Mean nearest-neighbour distance, density and formation energy of selected crystals of three elements

Calculation setup: PBE, code VASP 6.6.1. The table gives mean nearest-neighbour distance, density and formation energy for 9 crystals of three elements. The mean atomic mass is not a calculated result. It follows directly from the formula.

\begin{tabular}{lrrrrr}
\hline
crystal & structure & mean nearest-neighbour distance (Å) & density (g/cm³) & mean atomic mass (u) & formation energy (eV/atom) \\
\hline
Ti3TaO8 & P2/m & 1.965 & 5.627 & 38 & -2.9682 \\
CrWO4 & Immm & 1.950 & 7.734 & 50 & -2.0462 \\
Zr2HfN3 & P2\_1/m & 2.262 & 9.307 & 67 & -1.7681 \\
BaNaP & P-62m & 3.140 & 3.655 & 64 & -0.7846 \\
TaSbS5 & Pm & 2.321 & 3.011 & 66 & -0.3788 \\
Hg6PbTe7 & R3m & 2.901 & 7.107 & 165 & -0.1633 \\
BaMnPb2 & I4/mmm & 3.141 & 7.543 & 152 & -0.0630 \\
CaMg4Zr & P-6m2 & 3.020 & 2.534 & 38 & 0.0659 \\
In2SbN & R-3m & 2.647 & 7.288 & 91 & 0.3289 \\
\hline
\end{tabular}

- As a rule, formation energy and mean nearest-neighbour distance go up together here: a higher formation energy mostly comes with a larger mean nearest-neighbour distance.
- In2SbN goes against this: its formation energy is higher than that of BaNaP (0.3289 eV/atom against -0.7846 eV/atom), yet its mean nearest-neighbour distance is smaller (2.647 Å against 3.140 Å).
- Of all entries, BaMnPb2 has the largest mean nearest-neighbour distance, at 3.141 Å. CrWO4 has the smallest, at 1.950 Å.